**Computed ionisation energy and band gap for a set of sheets that contain hafnium**

The table lists the ionisation energy and band gap of 10 sheets that contain hafnium, calculated with HSE06 in VASP. Before the properties were calculated, each structure had been relaxed at the PBE level.

```
crystal    ionisation energy (eV)  band gap (eV)
HfO2                          9.0          6.526
HfBrN                         6.9          3.194
HfS3                          6.6          2.046
Hf2TiSeS5                     6.4          1.242
ZrHfSnSe6                     6.4          0.770
Hf2Se3S                       6.2          1.387
Hf4Se7S                       6.2          1.351
HfSe2                         6.1          1.333
Hf3TeSe5                      5.6          0.847
Hf3TeS5                       5.5          0.801
```

The largest band gap in the set belonged to HfO2, at 6.526 eV, while ZrHfSnSe6 had the smallest band gap, at 0.770 eV. A tendency was seen for the ionisation energy to be higher in crystals with a larger band gap. For HfSe2 and ZrHfSnSe6, the relation was reversed: HfSe2 had the larger band gap (1.333 eV, compared with 0.770 eV), yet its ionisation energy (6.1 eV) was lower than that of ZrHfSnSe6 (6.4 eV). For the 6 crystals that contain selenium, the band gap averaged 1.155 eV. The other crystals averaged 3.142 eV.